# Table of mean nearest-neighbour distance and density for crystals that contain iron

My calculations with MEAM in LAMMPS 22 Jul 2025 gave the mean nearest-neighbour distance and density of the 15 crystals that contain iron shown in the table. The column with the mean atomic mass only depends on the formula, so it is not a calculated result.

| crystal | mean nearest-neighbour distance (Å) | mean atomic mass (u) | density (g/cm³) |
|---|---|---|---|
| FeCo4 (Immm) | 2.47 | 58.3 | 8.610 |
| MnFeNi6 (Cmmm) | 2.51 | 57.9 | 8.527 |
| Fe2CoNi3 (C2) | 2.50 | 57.8 | 8.446 |
| MnFe2Ni5 (C222) | 2.50 | 57.5 | 8.368 |
| FeCo (P2/c) | 2.44 | 57.4 | 8.367 |
| NbFe2 (P6_3/mmc) | 2.55 | 68.2 | 8.302 |
| Fe3Co2 (Fmmm) | 2.44 | 57.1 | 8.273 |
| Fe4Co3Ni (P4/mmm) | 2.47 | 57.4 | 8.191 |
| Fe7Co5Ni2 (Cmmm) | 2.47 | 57.4 | 8.180 |
| Fe3Co (Fm-3m) | 2.47 | 56.6 | 8.084 |
| MnFe2Co (Pmmm) | 2.45 | 56.4 | 8.071 |
| Fe4Co (I4/m) | 2.47 | 56.5 | 8.044 |
| Mn4Fe8CoNi3 (I4mm) | 2.45 | 56.3 | 7.973 |
| CrFe (CsCl type) | 2.49 | 53.9 | 7.557 |
| AlFe3 (Cu3Au type) | 2.59 | 48.6 | 6.573 |

Crystals with a higher mean atomic mass mostly have a higher density as well, though this is a tendency and not a strict rule. For NbFe2 and Fe2CoNi3, the relation is reversed. The mean atomic mass of NbFe2 is higher (68.2 u against 57.8 u), but its density is lower (8.302 g/cm³ against 8.446 g/cm³). Fe7Co5Ni2 is another exception: its mean atomic mass is higher than that of Fe3Co2 (57.4 u against 57.1 u), but its density is lower (8.180 g/cm³ against 8.273 g/cm³). In this report, density is calculated as the mean atomic mass in u divided by the volume per atom in Å³, multiplied by 1.6605 to obtain g/cm³. I found the highest density for FeCo4, at 8.610 g/cm³, while the lowest belongs to AlFe3, at 6.573 g/cm³.